# Calculated outward shift of the neighbours, density of states near the Fermi level and maximum shift of a host atom of point defects in crystals that contain nickel

The table lists the outward shift of the neighbours, density of states near the Fermi level and maximum shift of a host atom of 11 point defects in crystals that contain nickel, as calculated with PBE in the unnamed code.

| crystal | crystal structure | defect | mean outward shift of neighbours (Å) | DOS within 0.4 eV of the Fermi level (states/eV per atom) | max. shift of a host atom (Å) |
|---|---|---|---|---|---|
| Ni2SiGe | P2_1/m | Ni-on-Ge antisite, cell of 32 atoms | 0.0 | 0.410 | 0.195 |
| Fe3CoNi8 | Cmmm | Co-on-Fe antisite (next to 2 Co and 10 Ni), cell of 24 atoms | 0.0 | 0.917 | 0.016 |
| FeCoNi | P3m1 | Ni-on-Fe antisite, cell of 27 atoms | 0.0 | 1.185 | 0.017 |
| CoNiSi4 | R-3m | Co-on-Si antisite (next to 3 Co, 1 Ni and 6 Si), cell of 36 atoms | 0.0 | 0.312 | 0.070 |
| CoNi2B3 | Amm2 | B vacancy (site 3 of 4), cell of 35 atoms | 0.0 | 0.454 | 0.075 |
| Ni3Pt | Cu3Au type | Ni vacancy, cell of 31 atoms | 0.0 | 1.522 | 0.040 |
| NiPt3 | Cu3Au type | Ni-on-Pt antisite, cell of 32 atoms | 0.0 | 1.493 | 0.045 |
| Fe3Ni2 | C2/m | Fe vacancy (next to 8 Fe and 4 Ni), cell of 29 atoms | 0.0 | 0.978 | 0.114 |
| NiPtSi2 | Pmn2_1 | Ni vacancy, cell of 31 atoms | 0.0 | 0.306 | 0.131 |
| Fe2Ni2PdPt3 | Cmmm | Fe-on-Pd antisite, cell of 32 atoms | 0.0 | 0.884 | 0.064 |
| Fe6Co5Ni | Pmmm | Co vacancy (site 2 of 3), cell of 23 atoms | -0.1 | 0.806 | 0.103 |

The maximum shift of a host atom ranges from 0.016 Å for the Co-on-Fe antisite in Fe3CoNi8 to 0.195 Å for the Ni-on-Ge antisite in Ni2SiGe. In most cases, the density of states near the Fermi level is lower where the maximum shift of a host atom is larger. The tendency is not followed by the Ni-on-Pt antisite in NiPt3 and the Co-on-Fe antisite in Fe3CoNi8. Although the maximum shift of a host atom of the Ni-on-Pt antisite in NiPt3 is larger (0.045 Å against 0.016 Å), its density of states near the Fermi level is higher than that of the Co-on-Fe antisite in Fe3CoNi8 (1.493 states/eV per atom against 0.917 states/eV per atom). For the 3 crystals that contain silicon, the mean maximum shift of a host atom amounts to 0.132 Å. For all others it is 0.059 Å.